Using VASP, we computed the maximum atomic spin moment, formation energy and volume per atom of 17 crystals of four elements at the PBE+U level. The results are listed in the table. The mean atomic mass listed in the table is not a calculated quantity but follows directly from the chemical formula.

```
crystal      structure  mean atomic mass (u)  max. spin moment of an atom (μB)  formation energy (eV/atom)  volume per atom (Å³)
EuInBiSb        P6/mmm                149.38                              6.74                       −0.39                 32.64
BaEuSnS4        P2_1/c                 76.61                              6.74                       −1.69                 28.24
Rb5CrFe2O6       I-42d                 49.07                              3.65                       −1.58                 21.01
Rb4EuMg3F12       R-3m                 39.74                              6.74                       −3.55                 17.40
Cs3FeCo2F9    P6_3/mmc                 49.56                              3.81                       −2.67                 16.67
CrTlO2F2        P2_1/m                 54.40                              1.28                       −1.99                 16.60
Ba3TaCrO7         I4mm                 63.08                              2.90                       −3.14                 15.10
Sr2MnIn2O6      I4/mmm                 50.53                              4.00                       −2.27                 14.71
Na2MgFeF7         Imma                 23.56                              4.44                       −3.15                 13.02
Li2Ni2BiO6      C222_1                 39.66                              1.75                       −1.51                 11.35
VNi2TeO6            R3                 39.19                              1.76                       −1.61                 11.14
V3Zn2CoO8       Cmc2_1                 33.61                              2.74                       −2.10                 11.09
LuNiCuO4          C2/c                 51.60                              1.75                       −2.12                 10.73
Li2Ni3TeO8        R-3m                 31.83                              1.51                       −1.55                 10.68
EuYNi2B8        I4/mmm                 37.06                              6.62                       −0.48                 10.36
Li3VGa3O8         C2/m                 27.26                              0.99                       −2.30                  9.93
Li2CrCoO4         Imma                 23.60                              2.90                       −2.08                  8.62
```

A higher mean atomic mass is, for most of the crystals, accompanied by a larger volume per atom. For EuYNi2B8 and Na2MgFeF7 the trend is reversed: EuYNi2B8 has the higher mean atomic mass of the two (37.06 u against 23.56 u), while its volume per atom is smaller (10.36 Å³ against 13.02 Å³).

The 4 crystals that contain europium have a mean volume per atom of 22.16 Å³, compared with 13.13 Å³ for the remaining crystals. Among the crystals considered, EuInBiSb has the largest volume per atom (32.64 Å³), whereas Li2CrCoO4 has the smallest volume per atom (8.62 Å³). The calculations leave open whether all of the crystals considered can be made, as some of them exist only on paper.